This table covers 14 crystals that contain magnesium. Their minimum optical phonon frequency, elastic constant C11 and elastic constant C12 were calculated with rigid-ion Morse using LAMMPS 22 Jul 2025.

| crystal | min. optical phonon at Γ (cm⁻¹) | C11 (GPa) | C12 (GPa) |
|---|---|---|---|
| MgTi2NiO6 (R3) | 180.64 | 330.7 | 131.07 |
| Mg3Co5O8 (P3m1) | 46.56 | 170.4 | 110.20 |
| Mg3ZnSi2O8 (R-3m) | 169.50 | 323.4 | 121.54 |
| MgZnSn2O6 (R3) | 142.62 | 288.2 | 115.06 |
| Mg2SiO4 (spinel) | 226.19 | 298.3 | 124.12 |
| Mg2ZrGeO6 (R3) | 198.34 | 329.1 | 135.61 |
| Mg4SiGeO8 (I-4) | 115.85 | 127.3 | 90.57 |
| Mg5CoO6 (P3m1) | 69.86 | 171.1 | 114.61 |
| Mg4MnO5 (R-3m) | 116.72 | 286.4 | 97.53 |
| Mg2GeO4 (P-3m1) | 47.65 | 146.3 | 79.89 |
| MgTiO3 (cubic perovskite) | -167.83 | 295.1 | 111.11 |
| Mg2TiSnO6 (R3) | 190.28 | 305.0 | 121.48 |
| Mg4TiSnO8 (F-43m) | 153.91 | 197.7 | 127.43 |
| Mg5Zn2O7 (R-3m) | 82.81 | 315.8 | 106.06 |

A higher minimum optical phonon frequency goes, on the whole, with a higher elastic constant C12. Against the trend, Mg4SiGeO8 combines a higher minimum optical phonon frequency than MgTiO3 (115.85 cm⁻¹ versus -167.83 cm⁻¹) with a lower elastic constant C12 (90.57 GPa versus 111.11 GPa). Of the crystals listed, Mg2SiO4 has the highest minimum optical phonon frequency, 226.19 cm⁻¹, and MgTiO3 the lowest, -167.83 cm⁻¹. In the phonon table, a negative frequency denotes an imaginary mode. Such a mode shows that the structure is not stable in this form.